## Debye temperature, elastic constant C11 and minimum optical phonon frequency of crystals that contain germanium

The Debye temperature, elastic constant C11 and minimum optical phonon frequency given below for 14 crystals that contain germanium were obtained from PET-OMAD-S calculations performed with UPET 0.3.1.

```
crystal      structure  elastic Debye temperature (K)  C11 (GPa)  min. optical phonon at Γ (cm⁻¹)
MgGeN2           I-42d                         608.44     238.16                              245
Mg2TiGeSe6          R3                         249.20      98.18                               66
Si3Ge3N8            R3                         753.46     410.73                              165
Ge7Pb3             R3m                         189.30      76.33                               21
Si14GePb         P-42m                         430.14     120.94                               58
Ni3Ge       Cu3Au type                         471.12     302.84                              173
SiGe9              R3m                         333.36     127.32                               44
GeS                R3m                         325.64     109.69                              116
Ba3GeSe4        P4/mmm                         211.69      68.91                             -134
SiGe4Sn           P3m1                         290.70     108.59                               41
Si5Ge4Sn3         P3m1                         304.25     108.02                               26
ZnGeN2             R3m                         530.34     281.68                              120
Zr2TaGe2        P4/mbm                         358.14     246.33                               90
Si9Ge              I-4                         523.25     142.78                              140
```

On the whole, the elastic constant C11 tends to be higher where the Debye temperature is higher. MgGeN2 and Ni3Ge provide a counterexample. The Debye temperature of MgGeN2 is higher (608.44 K against 471.12 K), but the elastic constant C11 of MgGeN2 is lower (238.16 GPa against 302.84 GPa). Si9Ge and Zr2TaGe2 also run counter to the trend: although the Debye temperature of Si9Ge is higher (523.25 K compared with 358.14 K), its elastic constant C11, at 142.78 GPa, is lower than that of Zr2TaGe2, at 246.33 GPa.

Imaginary phonon frequencies are listed here as negative numbers. Their presence shows that the structure is not stable in the form considered.